Crystals of space group Pm-3m that contain iodine: mean nearest-neighbour distance, longitudinal speed of sound and Debye temperature

The table lists the mean nearest-neighbour distance, longitudinal speed of sound and Debye temperature of 7 crystals of space group Pm-3m that contain iodine, calculated with PBEsol in VASP.

| crystal | mean nearest-neighbour distance (Å) | longitudinal speed of sound (km/s) | elastic Debye temperature (K) |
|---|---|---|---|
| Na4IF3 | 2.71 | 4.1 | 284.83 |
| Li4IBr3 | 2.78 | 3.6 | 254.44 |
| Na3LiI4 | 3.15 | 2.9 | 168.98 |
| KNa3I4 | 3.29 | 2.7 | 151.02 |
| RbK3I4 | 3.55 | 2.4 | 124.54 |
| Cs3NaI4 | 3.73 | 2.1 | 100.81 |
| Cs3KI4 | 3.77 | 2.1 | 99.99 |

The Debye temperature is highest for Na4IF3 and lowest for Cs3KI4, with values of 284.83 K and 99.99 K. Sorting the table by Debye temperature turns the order by mean nearest-neighbour distance exactly around. Among the 3 crystals that contain potassium, the Debye temperature averages 125.18 K. The other crystals average 202.26 K.